### Longitudinal speed of sound, transverse speed of sound and minimum optical phonon frequency across crystals of space group C2

The table lists longitudinal speed of sound, transverse speed of sound and minimum optical phonon frequency for 15 crystals of space group C2, calculated at the MACE-MPA-0+D3(BJ) level with MACE 0.3.16.

```
crystal     longitudinal speed of sound (km/s)  transverse speed of sound (km/s)  min. optical phonon at Γ (cm⁻¹)
YScN2                                    8.697                               5.4                              162
Pb2CO6                                   3.733                               1.8                               55
CdGe2SnO7                                5.681                               2.7                               38
Ti2CO6                                   4.424                               2.3                               76
LuInSi2O7                                6.522                               3.4                               99
AlGaP2Se8                                3.244                               1.8                               32
HfSi2GeO8                                3.351                               2.3                               60
SiGeSn2O8                                2.738                               1.9                               67
Si2GePbO8                                3.070                               2.0                               70
LaScSi2O7                                7.186                               3.8                               80
Ge3SnO7                                  5.629                               2.9                               32
GeC2O6                                   7.523                               4.4                              160
Al2Ag2SeS3                               4.354                               1.8                               23
LaYTa2O8                                 5.581                               3.0                              104
LiCuAg6O4                                3.920                               1.6                               47
```

Where the minimum optical phonon frequency is higher, the transverse speed of sound is usually higher too. An exception is SiGeSn2O8: its minimum optical phonon frequency is higher than that of Ge3SnO7 (67 cm⁻¹ against 32 cm⁻¹), yet its transverse speed of sound is lower (1.9 km/s against 2.9 km/s). Likewise, the higher minimum optical phonon frequency of Si2GePbO8 relative to CdGe2SnO7 (70 cm⁻¹ vs. 38 cm⁻¹) coincides with a lower transverse speed of sound (2.0 km/s vs. 2.7 km/s). The minimum optical phonon frequency ranges from 23 cm⁻¹ for Al2Ag2SeS3 to 162 cm⁻¹ for YScN2.